Fermi velocity and density of states near the Fermi level for a set of crystals that contain hafnium

Using Elk 10.4.9 with LDA, Fermi velocity and density of states near the Fermi level were computed for 10 crystals that contain hafnium, and these values make up the table below. Structural relaxation was not part of these runs: it had been done before with PBE. Mean atomic masses need no calculation of this kind, since they follow from the formula.

| crystal | mean atomic mass (u) | mean Fermi velocity (×10⁵ m/s) | DOS within 0.2 eV of the Fermi level (states/eV per atom) |
|---|---|---|---|
| HfN (rock salt) | 96.2 | 10.814 | 0.309 |
| Hf2SN (P4/mmm) | 100.8 | 8.133 | 0.515 |
| HfTiCN (R3m) | 63.1 | 6.419 | 0.314 |
| HfTaC2 (P-3m1) | 95.9 | 5.794 | 0.300 |
| HfIr3 (Cu3Au type) | 188.8 | 4.873 | 0.725 |
| HfNbN2 (P-6m2) | 74.9 | 4.586 | 0.344 |
| HfTa (P4/mmm) | 179.7 | 4.376 | 1.410 |
| HfNb3 (P4/mmm) | 114.3 | 4.140 | 1.514 |
| HfH2 (fluorite) | 60.2 | 2.799 | 0.419 |
| HfTi3 (Pmmm) | 80.5 | 2.715 | 1.720 |

Next, set density of states near the Fermi level against Fermi velocity. On the whole, the crystals with a higher density of states near the Fermi level are those with a lower Fermi velocity. Hf2SN runs against this trend. Its density of states near the Fermi level is higher than that of HfTaC2 (0.515 states/eV per atom against 0.300 states/eV per atom), yet its Fermi velocity is higher (8.133 ×10⁵ m/s against 5.794 ×10⁵ m/s).

If only the 4 crystals that contain nitrogen are taken, the mean Fermi velocity is 7.488 ×10⁵ m/s. Without them it is 4.116 ×10⁵ m/s. Of all entries, HfN shows the highest Fermi velocity (10.814 ×10⁵ m/s), while HfTi3 shows the lowest (2.715 ×10⁵ m/s).